Films that contain antimony: band gap, mean nearest-neighbour distance and electron affinity

Here are band gap, mean nearest-neighbour distance and electron affinity for 17 films that contain antimony. None of these are measured. They were calculated with PBE in VASP.

| crystal | crystal structure | film | band gap (eV) | mean nearest-neighbour distance (Å) | electron affinity (eV) |
|---|---|---|---|---|---|
| CuSbS2(100) | Pnma | 9.2 Å | 0.4 | 2.3557 | 4.16 |
| Ga4SbAsP2(11-20) | – | 8 Å, As at the surface | 1.2 | 2.4158 | 3.91 |
| AlGa4SbAs4(100) | Imm2 | 8.3 Å | 0.8 | 2.4925 | 3.98 |
| Al2SbAs(11-20) | R3m | 10.6 Å | 0.6 | 2.5225 | 4.41 |
| AlGaSbAs(11-20) | R3m | 8.5 Å | 0.9 | 2.5285 | 3.98 |
| AlInSbAs(110) | P222_1 | 4.4 Å | 1.3 | 2.5523 | 3.88 |
| In3SbAsP(11-20) | P3m1 | 4.4 Å | 1.4 | 2.6160 | 3.64 |
| NaSbSeS(11-20) | R3m | 10.2 Å | 1.1 | 2.6259 | 3.63 |
| In5Sb2As3(100) | Imm2 | 4.5 Å | 1.3 | 2.6736 | 3.71 |
| Al4InSb5(11-20) | R3m | 8.9 Å | 0.8 | 2.7016 | 4.00 |
| BiSb3Te3Se3(010) | Cm | 8.3 Å | 0.9 | 2.7062 | 3.99 |
| AlGaIn2Sb4(11-20) | R3m | 6.8 Å | 0.2 | 2.7534 | 4.47 |
| AlInBiSb(11-20) | R3m | 9.2 Å | 0.6 | 2.7571 | 3.85 |
| BiSb3Te5Se(010) | Cm | 4.3 Å | 1.5 | 2.7584 | 3.53 |
| GaIn3Sb4(010) | Cm | 11.6 Å | 0.5 | 2.7764 | 4.04 |
| InSb(110) | – | 9 Å, Sb at the surface | 0.7 | 2.8573 | 3.86 |
| K2Pb2SbP(11-20) | P3m1 | 4.4 Å | 0.8 | 2.9260 | 2.72 |

The band gap ranges from 0.2 eV for AlGaIn2Sb4(11-20) to 1.5 eV for BiSb3Te5Se(010). Crystals with a larger electron affinity mostly have a smaller band gap. The tendency does not hold for AlInSbAs(110) and K2Pb2SbP(11-20). The electron affinity is 3.88 eV for AlInSbAs(110) and 2.72 eV for K2Pb2SbP(11-20). The band gap is 1.3 eV for AlInSbAs(110) and 0.8 eV for K2Pb2SbP(11-20), so larger for AlInSbAs(110). The same happens with BiSb3Te3Se3(010) and AlInBiSb(11-20). Here BiSb3Te3Se3(010) has a larger electron affinity of 3.99 eV, while AlInBiSb(11-20) has 3.85 eV. Still, the band gap of BiSb3Te3Se3(010) is larger: 0.9 eV, compared with 0.6 eV for AlInBiSb(11-20).